Crystals of space group Pnma compared by mean nearest-neighbour distance, density and formation energy

Below are the mean nearest-neighbour distance, density and formation energy of 8 crystals of space group Pnma. The values are results of SevenNet-0 calculations carried out with SevenNet.

```
crystal  mean nearest-neighbour distance (Å)  density (g/cm³)  formation energy (eV/atom)
BiBrO                                  2.503             7.37                     -1.1286
Pd3P                                   2.359             9.74                     -0.4735
VS                                     2.323             5.12                     -0.9196
CrP                                    2.292             5.65                     -0.6293
LaInO3                                 2.233             6.92                     -2.5511
YScO3                                  2.134             4.80                     -3.5730
Ni3B                                   2.024             8.25                     -0.2838
HfSO5                                  1.605             4.30                     -2.3444
```

For most crystals in the table, a higher density corresponds to a higher formation energy. BiBrO has a higher density than CrP (7.37 g/cm³ against 5.65 g/cm³), but its formation energy is lower (-1.1286 eV/atom against -0.6293 eV/atom). The 4 crystals that contain oxygen have a mean formation energy of -2.3993 eV/atom. For the others, the mean is -0.5766 eV/atom. The formation energy is highest for Ni3B (-0.2838 eV/atom) and lowest for YScO3 (-3.5730 eV/atom).